### Point defects in crystals that contain niobium: defect formation energy and maximum shift of a host atom

Calculated values of the defect formation energy and maximum shift of a host atom for 16 point defects in crystals that contain niobium are collected in the table. The calculations used PET-OMat-S+D3(BJ) in UPET.

| crystal | crystal structure | defect | defect formation energy (eV) | max. shift of a host atom (Å) |
|---|---|---|---|---|
| NbFeSb | half-Heusler | Sb-on-Nb antisite, cell of 24 atoms | 1.56 | 0.04 |
| LiNbO3 | R3c | Li vacancy, cell of 39 atoms | 4.67 | 0.18 |
| TaNb3P4 | C2 | P vacancy (site 3 of 3), cell of 31 atoms | 4.63 | 0.04 |
| Li2TaNbO6 | R3 | Nb vacancy, cell of 39 atoms | 15.59 | 0.46 |
| NbAlPb2O6 | Pmm2 | Pb vacancy, cell of 29 atoms | 4.22 | 0.70 |
| Li7NbO6 | R3 | Nb interstitial, cell of 29 atoms | 2.77 | 0.65 |
| TaNbAl2N4O2 | P1 | N vacancy (site 4 of 4), cell of 29 atoms | 3.72 | 0.25 |
| LaNbSi2O8 | I-4m2 | Si vacancy (site 2 of 2), cell of 35 atoms | 9.53 | 0.55 |
| NaNbO3 | R-3 | Nb vacancy, cell of 39 atoms | 16.16 | 0.29 |
| NbS2Cl2 | C2/m | S vacancy (site 1 of 2), cell of 29 atoms | 1.18 | 1.09 |
| Li16TaNbP8O | R3 | Cu interstitial, cell of 28 atoms | 0.09 | 2.17 |
| RbNbO3 | P4mm | Rb vacancy, cell of 29 atoms | 4.10 | 0.11 |
| NbSbI4Cl4 | Imm2 | I vacancy (1-fold site), cell of 29 atoms | 1.55 | 0.65 |
| Nb2AsP | Cm | Nb vacancy (site 1 of 4), cell of 23 atoms | 3.90 | 0.11 |
| K2TaNbO6 | Fm-3m | Ta vacancy, cell of 39 atoms | 17.57 | 0.11 |
| TaNbP2 | Imm2 | Nb-on-Ta antisite, −2% biaxial strain in the (001) plane, cell of 36 atoms | −0.10 | 0.00 |

The defect formation energy ranges from −0.10 eV for the Nb-on-Ta antisite in TaNbP2 to 17.57 eV for the Ta vacancy in K2TaNbO6. In this table, no clear link between the defect formation energy and the maximum shift of a host atom can be seen. For the 10 crystals that contain oxygen, the defect formation energy averages 7.84 eV. The other crystals average 2.12 eV.